## Computed Poisson's ratio, longitudinal speed of sound, Young's modulus and volume per atom for crystals that contain calcium

The following table contains calculated values of the Poisson's ratio, longitudinal speed of sound, Young's modulus and volume per atom for 12 crystals that contain calcium. The calculations were performed in UPET 0.3.1 with PET-OMat-S.

```
crystal               Poisson's ratio  longitudinal speed of sound (km/s)  Young's modulus (GPa)  volume per atom (Å³)
CaLiAlAs2 (Pmmm)                0.344                                4.33                   33.0                26.944
CaZrAl8 (C2/m)                  0.295                                5.98                   80.5                19.284
CaLiGa (P-6m2)                  0.268                                4.08                   36.8                23.533
CaGa2Te4 (Cccm)                 0.267                                2.83                   32.6                32.268
SrCa5Li3Pt3 (Cm)                0.265                                3.11                   33.9                28.530
Sr4Ca2Li3Pt3 (P1)               0.251                                2.80                   30.0                31.232
Ca3Ag3AsP2 (P-6)                0.250                                4.71                   95.4                20.746
Ca3Si5Ge (R3)                   0.241                                6.12                   89.5                21.794
CaMgAsCl (Pmm2)                 0.239                                4.78                   56.6                24.896
Ca2Ge (antifluorite)            0.226                                4.80                   54.1                31.234
Ca3SeS2 (P-3m1)                 0.225                                5.84                   88.6                24.403
CaMgHN (C2)                     0.204                                7.44                  122.2                13.368
```

The volume per atom ranges from 13.368 Å³ for CaMgHN to 32.268 Å³ for CaGa2Te4. The data indicate that volume per atom and Young's modulus tend to move in opposite directions. A larger volume per atom is mostly accompanied by a lower Young's modulus. One exception is Ca2Ge, compared with CaLiAlAs2. Although the volume per atom of Ca2Ge is larger (31.234 Å³ against 26.944 Å³), its Young's modulus (54.1 GPa) is higher than that of CaLiAlAs2 (33.0 GPa).